Maximum shift of a host atom and defect formation energy of germanium interstitials in crystals that contain tin

Listed here are 11 germanium interstitials in crystals that contain tin with their maximum shift of a host atom and defect formation energy, calculated at the PET-OMat-S level using UPET 0.3.1.

```
crystal    crystal structure                             defect  max. shift of a host atom (Å)  defect formation energy (eV)
GeSn7                  P-43m  Ge interstitial, cell of 33 atoms                          0.105                         1.424
Si5Ge5SnC                 Pm  Ge interstitial, cell of 25 atoms                          0.794                         0.874
Ge3Sn                    R3m  Ge interstitial, cell of 29 atoms                          0.101                         2.214
Si14GeSn               P-42m  Ge interstitial, cell of 33 atoms                          0.142                         3.289
Si3Ge4Sn               I-42m  Ge interstitial, cell of 33 atoms                          0.189                         3.076
Si2GeSn                 Pmm2  Ge interstitial, cell of 33 atoms                          0.107                         2.512
Ge2Sn                  P-6m2  Ge interstitial, cell of 37 atoms                          0.077                         1.655
Ge5Sn                   P3m1  Ge interstitial, cell of 25 atoms                          0.112                         2.400
Ge2Sn3C                 P3m1  Ge interstitial, cell of 25 atoms                          0.813                         1.080
SnGeSiC                  R3m  Ge interstitial, cell of 29 atoms                          1.122                         3.810
Si6Ge7Sn                 R3m  Ge interstitial, cell of 43 atoms                          1.708                         2.469
```

Across this set, the maximum shift of a host atom gives no reliable indication of the defect formation energy. Among these crystals, the maximum shift of a host atom reaches its maximum of 1.708 Å for the Ge interstitial in Si6Ge7Sn and its minimum of 0.077 Å for the Ge interstitial in Ge2Sn. The energies listed are those of neutral defects, where atoms are exchanged with the pure elements.